Worked example: transverse speed of sound and density of crystals that contain sulfur

This exercise uses 12 crystals that contain sulfur. Their transverse speed of sound and density come from calculations with PBEsol+D3 in SIESTA.

<table>
<tr><th>crystal</th><th>transverse speed of sound (km/s)</th><th>density (g/cm³)</th></tr>
<tr><td>Al2AgAuS4 (I-4)</td><td>1.69</td><td>4.988</td></tr>
<tr><td>In2HgS4 (I-4)</td><td>1.77</td><td>5.471</td></tr>
<tr><td>Li2CdSnS4 (I-42m)</td><td>2.11</td><td>3.574</td></tr>
<tr><td>MgCdS2 (R3m)</td><td>2.15</td><td>3.552</td></tr>
<tr><td>CdZnS2 (P3m1)</td><td>2.24</td><td>4.627</td></tr>
<tr><td>Zn4TeS3 (P3m1)</td><td>2.31</td><td>4.887</td></tr>
<tr><td>Zn4SO3 (P-43m)</td><td>2.72</td><td>5.348</td></tr>
<tr><td>Zn4S3O (P-43m)</td><td>2.73</td><td>4.558</td></tr>
<tr><td>LiInS2 (R-3m)</td><td>3.14</td><td>4.261</td></tr>
<tr><td>Li2S (P6_3/mmc)</td><td>3.83</td><td>1.685</td></tr>
<tr><td>Li2S (Pnma)</td><td>4.07</td><td>1.862</td></tr>
<tr><td>Li2S (antifluorite)</td><td>4.55</td><td>1.714</td></tr>
</table>

Sort the crystals by density. The transverse speed of sound then mostly falls. So a higher density tends to mean a lower transverse speed of sound. Not every pair follows the trend. Take Zn4SO3 and Li2CdSnS4, with a density of 5.348 g/cm³ and 3.574 g/cm³. The transverse speed of sound values are 2.72 km/s and 2.11 km/s. So the transverse speed of sound of Zn4SO3 is higher, against the trend. In2HgS4 has the highest density in the table, 5.471 g/cm³. The lowest density belongs to Li2S (P6_3/mmc), with 1.685 g/cm³.